### Computed density of states near the Fermi level, net spin moment per atom and degree of spin polarisation near the Fermi level of selected crystals of four elements

Listed below are the density of states near the Fermi level, net spin moment per atom and degree of spin polarisation near the Fermi level of 8 crystals of four elements. All values were obtained from r2SCAN+rVV10 calculations in the unnamed plane-wave code. Atomic positions and cell parameters were taken from earlier relaxations with rVV10.

```
crystal     structure  DOS within 0.2 eV of the Fermi level (states/eV per atom)  net moment per atom (μB)  degree of spin polarisation (%)
MnFePBr          Pmm2                                                      0.723                      1.41                             21.5
Mn2SbPSe6          R3                                                      0.290                      0.80                             98.0
TiCrCl2O2        Pmm2                                                      0.433                      0.67                            100.0
TiCrBr2O2        Pmm2                                                      0.481                      0.67                            100.0
Cd2FeBr5Cl       P3m1                                                      0.363                      0.44                            100.0
FePtH4O4         P2/m                                                      0.162                      0.21                             15.8
TiVP2Te6           C2                                                      0.310                      0.13                              2.6
TaReTeSe3        P3m1                                                      0.621                      0.12                             25.6
```

Among the listed crystals, the density of states near the Fermi level is highest for MnFePBr (0.723 states/eV per atom) and lowest for FePtH4O4 (0.162 states/eV per atom). Within this table, the density of states near the Fermi level cannot be inferred from the degree of spin polarisation near the Fermi level. The two show no clear trend. Grouping the table by whether the crystals contain bromine gives a mean density of states near the Fermi level of 0.522 states/eV per atom for those 3 crystals and 0.363 states/eV per atom for the others.